Calculations with HSE06 in the unnamed plane-wave code give the density, mean nearest-neighbour distance and lattice parameter c for each of the 10 crystals of the WC type in the table.

```
crystal	density (g/cm³)	mean nearest-neighbour distance (Å)	c (Å)
AlAg	6.70	2.79	4.40
NbS	6.80	2.50	3.28
ZrSe	7.16	2.73	3.61
NbAs	8.08	2.61	3.45
NbN	8.33	2.22	2.86
LuTe	9.03	3.06	3.97
HfTe	10.95	2.89	3.85
HfSe	11.13	2.71	3.61
TaN	15.17	2.22	2.88
AgPt	15.63	2.77	4.83
```

The lattice parameter c ranges from 2.86 Å for NbN to 4.83 Å for AgPt. On the whole, the mean nearest-neighbour distance and the lattice parameter c rise together: where the mean nearest-neighbour distance is larger, the lattice parameter c is mostly larger too. Compare LuTe with AgPt: the mean nearest-neighbour distance is larger for LuTe (3.06 Å) than for AgPt (2.77 Å), while the lattice parameter c of LuTe (3.97 Å) is smaller than that of AgPt (4.83 Å). This is an exception to the tendency.